Tabulated mean nearest-neighbour distance and formation energy of crystals that contain strontium

The table below lists the mean nearest-neighbour distance and formation energy of 14 crystals that contain strontium, calculated with PBEsol in the unnamed code.

<table>
<tr><th>crystal</th><th>structure</th><th>mean nearest-neighbour distance (Å)</th><th>formation energy (eV/atom)</th></tr>
<tr><td>SrCaH4</td><td>Pmn2_1</td><td>2.3349</td><td>−0.599</td></tr>
<tr><td>Sr3ZrHf2O9</td><td>P4/mmm</td><td>2.2248</td><td>−3.360</td></tr>
<tr><td>Sr3LiSbO6</td><td>R-3c</td><td>2.1488</td><td>−2.470</td></tr>
<tr><td>SrLaNb2O6</td><td>I-42m</td><td>2.1427</td><td>−2.896</td></tr>
<tr><td>Sr4IrSbO8</td><td>C2/m</td><td>2.1250</td><td>−2.189</td></tr>
<tr><td>Sr2TiSnO6</td><td>Fm-3m</td><td>2.1237</td><td>−2.768</td></tr>
<tr><td>Sr3Cu2PbO6</td><td>C2</td><td>2.1216</td><td>−1.844</td></tr>
<tr><td>Sr2AgSbO6</td><td>I4/m</td><td>2.1135</td><td>−1.789</td></tr>
<tr><td>Sr4TaRhO8</td><td>C2/m</td><td>2.1115</td><td>−2.641</td></tr>
<tr><td>Sr2ZrRuO6</td><td>I4/m</td><td>2.1083</td><td>−2.636</td></tr>
<tr><td>Sr2TiMoO6</td><td>P4/mmm</td><td>2.1035</td><td>−2.893</td></tr>
<tr><td>Sr3Bi2O8</td><td>R-3m</td><td>2.0847</td><td>−1.769</td></tr>
<tr><td>BaSrTi2O6</td><td>I4mm</td><td>2.0780</td><td>−3.235</td></tr>
<tr><td>SrZnF4</td><td>Cmc2_1</td><td>2.0745</td><td>−3.108</td></tr>
</table>

No clear trend connects the mean nearest-neighbour distance with the formation energy among these crystals. With a mean nearest-neighbour distance of 2.0847 Å for Sr3Bi2O8 and 2.0745 Å for SrZnF4, the two crystals are almost equal in this respect. Their formation energy, however, is −1.769 eV/atom and −3.108 eV/atom. Of all entries, SrCaH4 shows the largest mean nearest-neighbour distance and SrZnF4 the smallest, with values of 2.3349 Å and 2.0745 Å. These calculations leave open whether every crystal listed can be made, and several exist only on paper.